The 8 films that contain silicon in the table come with their density of states near the Fermi level, work function and mean nearest-neighbour distance. These are PBE results from Quantum ESPRESSO 7.5.

```
crystal        crystal structure                    film  DOS within 0.2 eV of the Fermi level (states/eV per atom)  work function (eV)  mean nearest-neighbour distance (Å)
BaSi(100)                   Cmcm                   5.0 Å                                                       1.16               2.308                                2.812
VW3Si8(010)                 Immm                   3.9 Å                                                       1.08               4.461                                2.501
W2MoSi6(001)                Immm                   4.8 Å                                                       0.89               4.995                                2.556
HfSi(001)                      –  8 Å, Hf at the surface                                                       0.76               4.022                                2.556
CoSi2(110)              fluorite                   7.6 Å                                                       0.70               4.948                                2.309
CoNiSiGe(110)               Pmm2                   6.8 Å                                                       0.68               4.676                                2.336
TiSi(010)                   Cmmm                  16.7 Å                                                       0.67               3.572                                2.641
Co2NiSi6(100)               Immm                   7.6 Å                                                       0.55               4.979                                2.319
```

In this table, the mean nearest-neighbour distance tends to drop as the work function rises. An example against the trend: W2MoSi6(001) has a work function of 4.995 eV, CoNiSiGe(110) one of 4.676 eV. The mean nearest-neighbour distance of W2MoSi6(001) is 2.556 Å, which is larger than 2.336 Å for CoNiSiGe(110).